### Calculated density of states near the Fermi level and maximum atomic spin moment of crystals of space group P4/mmm that contain platinum

Below are 13 crystals of space group P4/mmm that contain platinum with their density of states near the Fermi level and maximum atomic spin moment, as calculated using GPAW 26.7.0 with PBE.

| crystal | DOS within 0.2 eV of the Fermi level (states/eV per atom) | max. spin moment of an atom (μB) |
|---|---|---|
| MnFe6Pt | 0.920 | 2.6 |
| Mn2FePt | 0.878 | 3.6 |
| AgPtRu4 | 1.627 | 0.7 |
| Sr2FePtO6 | 0.479 | 3.1 |
| Fe2PdPt | 0.654 | 2.9 |
| Fe5Co3Pt2 | 0.733 | 3.0 |
| Fe4CoNi2Pt | 1.092 | 2.8 |
| TiAgPt2 | 1.059 | 0.5 |
| Fe6NiPt | 0.898 | 2.8 |
| Mn2PdPt | 0.529 | 3.8 |
| MnFe2Pt3 | 0.685 | 3.6 |
| Mn5Co3Pt2 | 0.819 | 3.6 |
| Fe5Pt | 0.908 | 2.8 |

Density of states near the Fermi level and maximum atomic spin moment tend to move in opposite directions here, with some exceptions. Compare Mn2FePt with Fe2PdPt. The density of states near the Fermi level of Mn2FePt is higher (0.878 states/eV per atom against 0.654 states/eV per atom), yet its maximum atomic spin moment (3.6 μB) is larger than that of Fe2PdPt (2.9 μB). Of all entries, AgPtRu4 has the highest density of states near the Fermi level at 1.627 states/eV per atom, while Sr2FePtO6 has the lowest at 0.479 states/eV per atom.